**Films that contain gallium: minimum direct gap and electron affinity**

For 10 films that contain gallium we ran r2SCAN+D3(BJ)-ATM calculations in the unnamed plane-wave code. The table shows the resulting minimum direct gap and electron affinity.

| crystal | crystal structure | film | minimum direct gap (eV) | electron affinity (eV) |
|---|---|---|---|---|
| Ga2SbAs(11-20) | P3m1 | 8.4 Å | 1.5 | 3.819 |
| Ga2BSbAs2(11-20) | P3m1 | 9.7 Å | 1.1 | 4.163 |
| Al2GaInN4(100) | I-4 | 6.8 Å | 0.7 | 4.615 |
| NbGaO4(001) | P2/c | 4.9 Å | 3.1 | 4.250 |
| AlGaCu2O4(11-20) | P-3m1 | 4.4 Å | 1.1 | 3.513 |
| GaCuO2(10-10) | P6_3/mmc | 5.2 Å | 1.8 | 3.986 |
| GaIn4P5(11-20) | R3m | 6.1 Å | 1.1 | 4.571 |
| AlGa2As3(100) | Imm2 | 6.0 Å | 1.1 | 4.823 |
| GaInF6(11-20) | R-3 | 12.9 Å | 4.1 | 5.971 |
| Ga2O3(010) | Pbcn | 7.5 Å | 1.6 | 5.287 |

We do not see any clear link between minimum direct gap and electron affinity for these crystals. The 3 crystals that contain indium have a mean electron affinity of 5.052 eV. For the others the mean is 4.263 eV. The largest electron affinity in the table belongs to GaInF6(11-20) (5.971 eV). The smallest electron affinity belongs to AlGaCu2O4(11-20) (3.513 eV).